Using PySCF 2.15.1 and the HSE06 method, we computed the band gaps for 18 crystals of three elements, and the table gathers them in one place. The crystal structures used here had been relaxed beforehand with a different method, PBEsol. One column is different in kind: the mean atomic mass is simply worked out from the formula of each crystal.

\begin{tabular}{lrrr}
\hline
crystal & structure & mean atomic mass (u) & band gap (eV) \\
\hline
NaLiTe & P4/nmm & 53 & 3.053 \\
TiGeO4 & Cmmm & 31 & 2.703 \\
Al3InP4 & Amm2 & 40 & 2.105 \\
Ga2AsN & P-4m2 & 57 & 0.000 \\
GaAl3As4 & P-43m & 56 & 1.858 \\
Pb2TeSe & P3m1 & 155 & 1.308 \\
Cd3HgS4 & Cm & 83 & 1.455 \\
Pb4SeS3 & Pm-3m & 125 & 0.757 \\
Cd3HgTe4 & P-43m & 131 & 0.985 \\
HgZnTe2 & P6\_3mc & 130 & 0.597 \\
AlInP2 & R3m & 51 & 2.076 \\
B2SbAs & P-4m2 & 55 & 1.481 \\
Ga2AsP & P-4m2 & 61 & 1.823 \\
TiNF & half-Heusler & 27 & 2.970 \\
Y3AlN4 & P-43m & 44 & 1.721 \\
AlGa2As3 & P3m1 & 65 & 1.497 \\
SiGeO4 & Cmmm & 27 & 4.781 \\
Hg2TeSe & P-4m2 & 152 & 0.000 \\
\hline
\end{tabular}

The 3 crystals that contain selenium have a mean band gap of 0.688 eV, while the rest average 1.940 eV. The band gap and the mean atomic mass are broadly linked in an inverse way, in that crystals with a larger band gap mostly show a lower mean atomic mass. Compare Pb2TeSe and Ga2AsN: the band gap is larger for Pb2TeSe (1.308 eV, against 0.000 eV), while the mean atomic mass is higher (155 u, against 57 u). Likewise, when NaLiTe is compared with Al3InP4, the band gap is larger for NaLiTe (3.053 eV, against 2.105 eV for Al3InP4), but the mean atomic mass of NaLiTe is higher than that of Al3InP4, with 53 u against 40 u.